## Results for films that contain zirconium: work function and density of states near the Fermi level

Calculated work function and density of states near the Fermi level for 11 films that contain zirconium are given in the table. The calculations used LDA as implemented in SIESTA. These values refer to structures relaxed beforehand with PBE.

```
crystal          crystal structure    film  work function (eV)  DOS within 0.2 eV of the Fermi level (states/eV per atom)
ZrCuSiAs(100)               P4/nmm   7.3 Å                4.60                                                        0.5
ZrSi2(001)                    Cmcm   7.4 Å                4.30                                                        0.4
Zr2Si3Ge(001)                 C2/m  22.3 Å                4.25                                                        0.2
ZrC(001)                 rock salt  11.8 Å                4.20                                                        0.2
ZrTe(001)                     Pnma   3.5 Å                4.04                                                        1.7
CaZrGa2Pb2(010)               Amm2   6.5 Å                3.80                                                        0.6
ScZr3Si4(100)                 Imm2   7.6 Å                3.80                                                        0.7
Zr2SiGe(010)                P2_1/m   5.8 Å                3.72                                                        0.4
ZrTa2C3(010)                  Immm   9.1 Å                3.53                                                        0.2
MgZr2TiBi2(100)               Immm   4.2 Å                3.47                                                        1.2
ZrTi2N3(001)                  Immm  13.9 Å                3.41                                                        0.4
```

The work function ranges from 3.41 eV for ZrTi2N3(001) to 4.60 eV for ZrCuSiAs(100). The work function and the density of states near the Fermi level vary largely independently of each other in these data. For the 5 crystals that contain silicon, the work function averages 4.13 eV. The remaining crystals average 3.74 eV.